## Change in volume per atom and distance to the site's neighbours of point defects in crystals that contain selenium

Here we give the change in volume per atom and distance to the site's neighbours of 7 point defects in crystals that contain selenium. The values come from r2SCAN+D3(BJ) calculations in the unnamed plane-wave code.

| crystal | crystal structure | defect | change in volume (%) | mean distance to neighbours (Å) |
|---|---|---|---|---|
| InSe | P6_3/mmc | Si-doped, cell of 32 atoms | -1.24 | 2.426 |
| WSe2 | P6_3/mmc | Al-doped, cell of 24 atoms | 1.47 | 2.528 |
| GeSeS | P-3m1 | 12.5% In | 1.82 | 2.648 |
| Cu2ZnSnSe4 | I-4 | Cl-doped, cell of 40 atoms | 0.50 | 2.593 |
| MoSeS | P6_3mc | Bi-doped, cell of 24 atoms | 5.27 | 2.678 |
| NbSe2 | P6_3/mmc | S-doped, cell of 24 atoms | -0.66 | 2.446 |
| MoSe2 | P6_3/mmc | 12.5% Au | 1.90 | 2.662 |

- The change in volume per atom is largest for Bi-doped MoSeS (5.27 %) and smallest for Si-doped InSe (-1.24 %).
- The table shows a trend. When the change in volume per atom is larger, the distance to the site's neighbours is mostly larger too.
- Compare Al-doped WSe2 and Cl-doped Cu2ZnSnSe4: change in volume per atom 1.47 % and 0.50 %, distance to the site's neighbours 2.528 Å and 2.593 Å. Here the crystal with the larger change in volume per atom has the smaller distance to the site's neighbours, against the trend.